### Films with (11-20) faces: calculated band gap, ionisation energy and electron affinity

The following table summarises calculated band gap, ionisation energy and electron affinity for 17 films with (11-20) faces, obtained with HSE03 in VASP 6.6.1. All structures entering these calculations had previously been relaxed with PBEsol.

| crystal | crystal structure | film | band gap (eV) | ionisation energy (eV) | electron affinity (eV) |
|---|---|---|---|---|---|
| ZnSiN2(11-20) | R3m | 9.2 Å | 2.1 | 6.0 | 3.9 |
| Mg3Bi2(11-20) | P-3m1 | 4.7 Å | 1.3 | 4.7 | 3.4 |
| Mg2SeS(11-20) | R-3m | 9.4 Å | 1.8 | 5.3 | 3.5 |
| BeSiP2(11-20) | – | 11 Å, P at the surface | 0.6 | 5.6 | 5.0 |
| Tl3IBr2(11-20) | P-6m2 | 9.1 Å | 2.9 | 5.5 | 2.6 |
| Zn3BeSeS3(11-20) | P3m1 | 7.5 Å | 3.6 | 6.5 | 2.8 |
| Al3B5Sb2N10(11-20) | – | 7 Å, Sb at the surface | 3.0 | 5.6 | 2.6 |
| BaAlSiH(11-20) | P3m1 | 10.8 Å | 0.8 | 3.9 | 3.1 |
| AgHF2(11-20) | R-3m | 9.3 Å | 3.5 | 7.0 | 3.5 |
| AlBN2(11-20) | – | 7 Å, Al at the surface | 3.0 | 5.5 | 2.5 |
| Pb5TeSe2S2(11-20) | R-3m | 8.6 Å | 1.5 | 4.9 | 3.4 |
| Si3Ge2Sn(11-20) | P3m1 | 4.0 Å, H-capped | 2.6 | 5.3 | 2.7 |
| Be3CdSeS3(11-20) | R3m | 9.0 Å | 2.5 | 5.8 | 3.4 |
| AlGaInP3(11-20) | P3m1 | 7.9 Å | 1.8 | 5.8 | 4.0 |
| Mg2BrCl3(11-20) | P-6m2 | 10.8 Å | 4.0 | 7.3 | 3.3 |
| In3SbAsP(11-20) | P3m1 | 8.7 Å | 1.4 | 5.1 | 3.8 |
| B2PN(11-20) | R3m | 7.2 Å | 0.8 | 5.3 | 4.5 |

Sorting the crystals by band gap reveals a general tendency for the ionisation energy to be higher where the band gap is larger. Comparing Pb5TeSe2S2(11-20) with BeSiP2(11-20) shows a departure from the tendency: Pb5TeSe2S2(11-20) has the larger band gap (1.5 eV versus 0.6 eV) but the lower ionisation energy (4.9 eV versus 5.6 eV). Likewise, AlBN2(11-20) does not follow the tendency when set beside ZnSiN2(11-20). Its band gap of 3.0 eV is larger than the 2.1 eV of ZnSiN2(11-20), while its ionisation energy, at 5.5 eV, is lower than the 6.0 eV of ZnSiN2(11-20). Among all entries, the largest band gap is found for Mg2BrCl3(11-20) and the smallest band gap for BeSiP2(11-20), with values of 4.0 eV and 0.6 eV respectively.